Listed here are 19 crystals of space group Amm2 that contain tellurium with their volume per atom and band gap, as calculated with PBE in VASP. Of the quantities listed, only the mean atomic mass is not a calculated value, because it is given by the formula.

| crystal | volume per atom (Å³) | band gap (eV) | mean atomic mass (u) |
|---|---|---|---|
| Mg3Cd5Te8 | 35.56 | 1.15 | 103.49 |
| MgZn3TeS3 | 23.15 | 1.12 | 55.53 |
| CaZn3Te4 | 34.79 | 1.08 | 93.33 |
| MgZnCd2Te4 | 34.03 | 0.91 | 103.11 |
| Zn4TeS3 | 22.40 | 0.63 | 60.66 |
| Cd4TeSe3 | 31.37 | 0.24 | 101.77 |
| MoTeSO9 | 18.89 | 0.23 | 33.30 |
| CrMoTeO9 | 13.81 | 0.16 | 34.96 |
| Na2Au2TeSe | 26.20 | 0.00 | 107.75 |
| Li6SbPTe8 | 29.27 | 0.00 | 75.95 |
| ReMoTeO9 | 15.83 | 0.00 | 46.15 |
| NaBTe2 | 32.12 | 0.00 | 72.25 |
| Ag2Au2TeSe | 26.25 | 0.00 | 136.04 |
| Sc3ZrHf2FeTe2 | 21.23 | 0.00 | 99.35 |
| MoTeSeO9 | 13.40 | 0.00 | 37.21 |
| NaLaHf2Te6 | 36.23 | 0.00 | 128.45 |
| Sc3Hf3FeTe2 | 21.29 | 0.00 | 109.04 |
| MgCdHg2Te3S | 33.31 | 0.00 | 119.09 |
| TiPbTe3 | 33.57 | 0.00 | 127.57 |

On the whole, the volume per atom is larger where the mean atomic mass is higher. The tendency does not hold for Ag2Au2TeSe and CaZn3Te4: with 136.04 u the mean atomic mass of Ag2Au2TeSe is higher than the 93.33 u of CaZn3Te4, while the volume per atom of Ag2Au2TeSe, 26.25 Å³, is smaller than that of CaZn3Te4, 34.79 Å³. Among the crystals that contain molybdenum, 4 in all, the volume per atom averages 15.48 Å³. The remaining crystals average 29.38 Å³.